Computed maximum shift of a host atom and outward shift of the neighbours in germanium vacancies

The table lists the maximum shift of a host atom and outward shift of the neighbours of 10 germanium vacancies, calculated with Tersoff in LAMMPS 22 Jul 2025.

| crystal | crystal structure | defect | max. shift of a host atom (Å) | mean outward shift of neighbours (Å) |
|---|---|---|---|---|
| SiGe15 | P3m1 | Ge vacancy (site 2 of 15), cell of 47 atoms | 2.58 | -0.634 |
| Si7Ge | R3 | Ge vacancy, cell of 31 atoms | 1.18 | -0.425 |
| Si3Ge2 | C2/m | Ge vacancy (next to 1 Ge and 3 Si), cell of 29 atoms | 0.60 | -0.154 |
| Si5Ge | Imm2 | Ge vacancy, cell of 29 atoms | 0.58 | -0.121 |
| Si5Ge7 | P3m1 | Ge vacancy (site 4 of 7), cell of 47 atoms | 0.25 | 0.107 |
| SiGe | Imm2 | Ge vacancy (next to 3 Ge and 1 Si), cell of 31 atoms | 0.19 | 0.113 |
| Si7Ge3 | Cm | Ge vacancy (site 2 of 3), cell of 29 atoms | 0.24 | 0.150 |
| Si3Ge | R3m | Ge vacancy, cell of 63 atoms | 0.23 | 0.178 |
| Si2Ge | C2/m | Ge vacancy, cell of 35 atoms | 0.23 | 0.186 |
| Si5Ge3 | Amm2 | Ge vacancy (site 1 of 2), +4.5% biaxial strain in the (001) plane, cell of 31 atoms | 0.27 | 0.228 |

Crystals with a larger outward shift of the neighbours tend to have a smaller maximum shift of a host atom. The trend does not hold everywhere. Compared with the Ge vacancy in SiGe, the Ge vacancy in Si5Ge3 has a larger outward shift of the neighbours (0.228 Å against 0.113 Å), but its maximum shift of a host atom is larger (0.27 Å against 0.19 Å). Of the crystals in the table, the Ge vacancy in SiGe15 has the largest maximum shift of a host atom at 2.58 Å, and the Ge vacancy in SiGe has the smallest, at 0.19 Å.